Table of crystals of space group I-4 with their computed band gap and effective electron mass

What you see in the table are the band gap and effective electron mass of 10 crystals of space group I-4, calculated with PBE using Quantum ESPRESSO. The geometry of each crystal comes from an earlier relaxation with PBEsol. We didn't compute the mean atomic mass. It is set by the formula of each crystal. As a rule, band gaps from PBE are smaller than measured ones.

| crystal | band gap (eV) | mean atomic mass (u) | electron mass (mₑ) |
|---|---|---|---|
| BeSO4 | 7.148 | 17.51 | 0.62 |
| MgSO4 | 5.670 | 20.06 | 0.61 |
| ZnSO4 | 4.718 | 26.91 | 0.59 |
| Hf2SiGeO8 | 4.690 | 48.81 | 1.23 |
| ZrHfSiGeO8 | 4.377 | 41.54 | 1.62 |
| GaNO4 | 4.358 | 24.62 | 0.57 |
| CdSO4 | 3.689 | 34.74 | 0.66 |
| HfGe5N8 | 1.528 | 46.69 | 0.23 |
| Zr2HfSnS8 | 0.903 | 61.34 | 0.52 |
| VBS4 | 0.559 | 31.67 | 0.78 |

The effective electron mass spans from 0.23 mₑ for HfGe5N8 up to 1.62 mₑ for ZrHfSiGeO8. If you look for a relation between the effective electron mass and the band gap here, you won't find a clear one. A quick split helps here: the 3 crystals that contain germanium come to 1.03 mₑ in mean effective electron mass, the others to 0.62 mₑ.